### Crystals that contain fluorine compared by formation energy, minimum direct gap, volume per atom and longitudinal speed of sound

The table below lists the formation energy, minimum direct gap, volume per atom and longitudinal speed of sound of 11 crystals that contain fluorine, all calculated with PBEsol in Quantum ESPRESSO 7.5. Calculations of this kind do not show whether all of these crystals can actually be made, and some of them exist only on paper.

```
crystal   structure  formation energy (eV/atom)  minimum direct gap (eV)  volume per atom (Å³)  longitudinal speed of sound (km/s)
Na4H3F        Pm-3m                     -0.8370                    4.574                13.360                                5.78
Cs2GeF6       Fm-3m                     -2.8128                    6.301                19.857                                2.48
NaO3F         P2_13                     -0.4466                    2.785                12.148                                3.97
SrIF       P6_3/mmc                     -2.9215                    3.589                25.299                                3.76
Cs2SnF6       Fm-3m                     -2.7745                    5.718                21.165                                2.27
CsKSiF6       F-43m                     -3.1860                    7.159                17.405                                2.88
Mg4H7F         Amm2                     -0.6244                    4.557                10.208                                7.77
Cd2HgF6        Immm                     -1.9095                    1.799                13.454                                4.36
CsRbSnF6       P3m1                     -2.7700                    5.528                18.094                                2.86
TlAgGeF6      F-43m                     -2.0048                    2.908                16.849                                3.20
CaF2           Pnnm                     -3.9033                    6.830                15.668                                6.02
```

Of the crystals listed, Mg4H7F has the highest longitudinal speed of sound (7.77 km/s) and Cs2SnF6 the lowest (2.27 km/s). As a general trend, a crystal with a higher longitudinal speed of sound tends to have a smaller volume per atom. Compare SrIF with CsRbSnF6. The longitudinal speed of sound is 3.76 km/s for SrIF and 2.86 km/s for CsRbSnF6, so SrIF has the higher longitudinal speed of sound, but its volume per atom is larger: 25.299 Å³ against 18.094 Å³.